# Results for crystals of two elements: longitudinal speed of sound and density

Below, the longitudinal speed of sound and density are listed for 12 crystals of two elements. These values were obtained from calculations with PBEsol in Quantum ESPRESSO 7.5.

| crystal | longitudinal speed of sound (km/s) | density (g/cm³) |
|---|---|---|
| LaTl3 (Cu3Au type) | 2.8 | 11.383 |
| AuSn (NiAs type) | 3.2 | 11.655 |
| Sr2Si (antifluorite) | 4.2 | 3.152 |
| AgPd (P4/mmm) | 4.5 | 11.443 |
| CuPt (P4/mmm) | 4.5 | 16.253 |
| HfOs (CsCl type) | 4.7 | 18.270 |
| BaO2 (I4/mmm) | 4.8 | 5.754 |
| Al2Ir (P4/mmm) | 5.6 | 8.091 |
| CaF2 (Pnma) | 5.8 | 3.551 |
| RhRu (P4/mmm) | 6.8 | 12.623 |
| CoSi (C2/m) | 7.5 | 6.824 |
| VC (rock salt) | 10.3 | 5.997 |

Of all crystals listed, VC has the highest longitudinal speed of sound, at 10.3 km/s, and LaTl3 the lowest, at 2.8 km/s. No clear relation between the density and the longitudinal speed of sound can be seen in this table.